# Values of mean nearest-neighbour distance and shear modulus in crystals of space group Imm2

For 19 crystals of space group Imm2, the mean nearest-neighbour distance and shear modulus were calculated with GFN1-xTB in tblite 0.8.0 and are given below.

| crystal | mean nearest-neighbour distance (Å) | shear modulus (GPa) |
|---|---|---|
| SiGeC14 | 1.60 | 258.6 |
| B5P3N2 | 1.73 | 181.7 |
| B5As3N2 | 1.75 | 150.2 |
| Al5AsP3N | 2.30 | 34.5 |
| Al5As3P2 | 2.38 | 32.5 |
| Al5As2P3 | 2.39 | 34.3 |
| Al5AsP4 | 2.39 | 36.4 |
| Al7GaAs6P2 | 2.39 | 30.6 |
| Al2Ga2InP5 | 2.42 | 35.3 |
| Si5Sn | 2.42 | 39.2 |
| W3MoSe2S6 | 2.43 | 35.4 |
| Ga2InP3 | 2.44 | 35.6 |
| AlGa4As5 | 2.47 | 28.3 |
| Ga4InAs5 | 2.48 | 27.1 |
| In7P6N | 2.49 | 25.6 |
| Ge9Sn | 2.50 | 32.0 |
| SiGe7Sn2 | 2.50 | 31.5 |
| Ge9Pb | 2.52 | 28.7 |
| SiGe2Sn3 | 2.59 | 20.4 |

SiGe2Sn3 marks the upper end of the mean nearest-neighbour distance range with 2.59 Å, and SiGeC14 the lower end with 1.60 Å. A higher shear modulus mostly goes with a smaller mean nearest-neighbour distance.

Si5Sn has a higher shear modulus than Al5AsP3N, 39.2 GPa against 34.5 GPa, but a larger mean nearest-neighbour distance, 2.42 Å against 2.30 Å. This runs against the trend. Likewise, Ga2InP3 has a higher shear modulus than Al5As3P2 (35.6 GPa vs. 32.5 GPa) but the larger mean nearest-neighbour distance of the two (2.44 Å vs. 2.38 Å).

Not all of these crystals are necessarily accessible in practice. Some have so far only been computed.